What follows is a table of 7 crystals of four elements. For each, the birefringence and effective electron mass come from calculations with PBEsol, carried out in VASP 6.6.1.

```
crystal    structure  birefringence, extraordinary less ordinary index  electron mass (mₑ)
Cu8SeSO2       F-43m                                            0.0000                0.55
SrMgTi2O6      Fm-3m                                            0.0000                0.55
LiMgAlF6        P312                                           −0.0105                0.56
SrCaOsH6       F-43m                                            0.0000                0.70
MgZrInIr       F-43m                                            0.0000                1.06
KNaTeO3           P3                                           −0.0839                1.36
Li2TiSiO5     P4/nmm                                           −0.0623                2.00
```

The birefringence and the effective electron mass are broadly linked in an inverse way, in that crystals with a higher birefringence mostly show a smaller effective electron mass. One exception is MgZrInIr. Its birefringence of 0.0000 is higher than the -0.0105 of LiMgAlF6, but its effective electron mass, at 1.06 mₑ, is larger than that of LiMgAlF6, at 0.56 mₑ.